Calculations with PBEsol in the unnamed plane-wave code provide the Debye temperature and degree of spin polarisation near the Fermi level of 12 crystals with the Heusler structure, which are set out in the table below.

| crystal | elastic Debye temperature (K) | degree of spin polarisation (%) |
|---|---|---|
| TaFeRu2 | 403 | 20 |
| InFeCo2 | 390 | 22 |
| GaFeCo2 | 492 | 52 |
| AlFeCo2 | 568 | 55 |
| FeRu2Sn | 409 | 57 |
| TiAl2Pt | 361 | 62 |
| ErYCu2 | 264 | 62 |
| TmInFe2 | 251 | 75 |
| VMn2Sn | 461 | 82 |
| TmInAg2 | 174 | 82 |
| TmInAu2 | 157 | 82 |
| MnCo2Si | 592 | 98 |

Within this set, MnCo2Si has the highest Debye temperature, at 592 K, whereas TmInAu2 has the lowest Debye temperature, at 157 K. The degree of spin polarisation near the Fermi level offers little guidance as to the Debye temperature here, since the two show no clear connection across the table. The series AlFeCo2 568 K, GaFeCo2 492 K, InFeCo2 390 K replaces one element by its heavier counterparts in the same group, and with each replacement the Debye temperature decreases. The mean Debye temperature is 194 K among the 3 crystals that contain thulium and 438 K among those that do not.